For this table we took 18 crystals that contain magnesium and ran PET-OMat-S calculations in UPET 0.3.1 to get their density and volume per atom. The mean atomic mass column came from the formulas, not from the calculations.

| crystal | mean atomic mass (u) | density (g/cm³) | volume per atom (Å³) |
|---|---|---|---|
| Mg2Pb3Se5 (I4/mmm) | 106.51 | 6.6 | 26.878 |
| MgHgTeSe (P3m1) | 107.87 | 5.6 | 31.913 |
| MgGeSb2 (R-3m) | 85.11 | 5.5 | 25.470 |
| Mg2AgSn2 (I4_1/amd) | 78.78 | 5.4 | 24.233 |
| MgCd2O3 (P3m1) | 49.52 | 5.3 | 15.457 |
| MgZn3O4 (I-42m) | 35.56 | 4.8 | 12.349 |
| MgZn2Te3 (P3m1) | 89.64 | 4.8 | 31.201 |
| Mg2Cd3Te4Se (Cm) | 97.52 | 4.8 | 34.033 |
| MgCd2Te2S (Imm2) | 89.40 | 4.7 | 31.695 |
| Mg5Hg (P2/m) | 53.69 | 4.0 | 22.251 |
| Mg2Cd3TeS4 (I-4m2) | 64.17 | 4.0 | 26.661 |
| MgCoO2 (P3m1) | 28.81 | 3.9 | 12.253 |
| MgZnCd2S4 (Pm) | 55.34 | 3.9 | 23.864 |
| Mg2ZnO3 (P3m1) | 27.00 | 3.7 | 12.278 |
| MgVPCl (P4/mmm) | 35.42 | 3.3 | 17.828 |
| MgMnSeS (Pmm2) | 47.57 | 3.3 | 24.299 |
| CsYMg8 (C2/m) | 41.63 | 2.3 | 29.993 |
| MgH2 (Pa-3) | 8.77 | 1.6 | 9.377 |

Of all the crystals, Mg2Cd3Te4Se had the largest volume per atom, 34.033 Å³, and MgH2 had the smallest volume per atom, 9.377 Å³. Crystals whose mean atomic mass was higher usually had a volume per atom that was larger as well, with some exceptions. Mg2AgSn2 and CsYMg8 were among the cases that broke the trend. With 78.78 u, Mg2AgSn2 had a mean atomic mass that was higher than the 41.63 u of CsYMg8, and still its volume per atom of 24.233 Å³ was smaller than the 29.993 Å³ of CsYMg8.